# Calculated maximum atomic spin moment and density of states near the Fermi level of point defects in crystals that contain molybdenum

Here we compare 7 point defects in crystals that contain molybdenum. For each one the table gives the maximum atomic spin moment and density of states near the Fermi level. The values come from r2SCAN calculations in VASP. PBE+D3(BJ) provides the relaxed structures. The calculations here start from them.

| crystal | crystal structure | defect | max. spin moment of an atom (μB) | DOS within 0.4 eV of the Fermi level (states/eV per atom) |
|---|---|---|---|---|
| VMoTe2S2 | P-6m2 | Al-doped, cell of 24 atoms | 1.19 | 0.4 |
| TiMoTeS3 | P3m1 | S vacancy (site 2 of 3), cell of 23 atoms | 0.00 | 0.3 |
| VMoSe2S2 | P3m1 | Se vacancy (next to 3 Mo), cell of 23 atoms | 0.94 | 0.2 |
| VMoS4 | P-3m1 | 4.17% P | 0.97 | 0.2 |
| VMoSe3S | P3m1 | 16.7% P, −1% biaxial strain in the (0001) plane | 0.89 | 0.2 |
| ZrMoS4 | P-6m2 | V-doped, cell of 24 atoms | 1.05 | 0.2 |
| VMoSeS3 | P3m1 | 8.33% P | 1.07 | 0.2 |

At the top of the maximum atomic spin moment scale stands Al-doped VMoTe2S2, with 1.19 μB. At the bottom stands the S vacancy in TiMoTeS3, with 0.00 μB. Compare the maximum atomic spin moment with the density of states near the Fermi level. No clear trend links them in this set.